The volume per atom and band gap of 6 crystals of space group Pmma that contain aluminium were obtained from PBE calculations performed with VASP and are collected in the table. The column for the mean atomic mass is given by the formula and does not depend on the calculations. With PBE, volumes are generally obtained slightly too large, and densities correspondingly slightly too low. It should be kept in mind that the synthesis of all these crystals is not demonstrated by such calculations, and some are known only on paper.

```
crystal    mean atomic mass (u)  volume per atom (Å³)  band gap (eV)
LuScAl2O6                 36.99                   9.9           3.73
LuYAl2O6                  41.38                  10.2           4.51
LaLuAl2O6                 46.38                  10.7           4.25
NbAlO4                    30.65                  13.4           3.29
Ti2AlBi                   82.92                  19.1           0.00
MgAl                      25.64                  19.2           0.00
```

Where the volume per atom is larger, the band gap is mostly smaller. A departure from this tendency is seen for LuYAl2O6 and LuScAl2O6. Although the volume per atom of LuYAl2O6 (10.2 Å³) is larger than that of LuScAl2O6 (9.9 Å³), its band gap is larger, at 4.51 eV against 3.73 eV. For the 3 entries that contain lutetium, the volume per atom averages 10.3 Å³. The remaining entries average 17.2 Å³.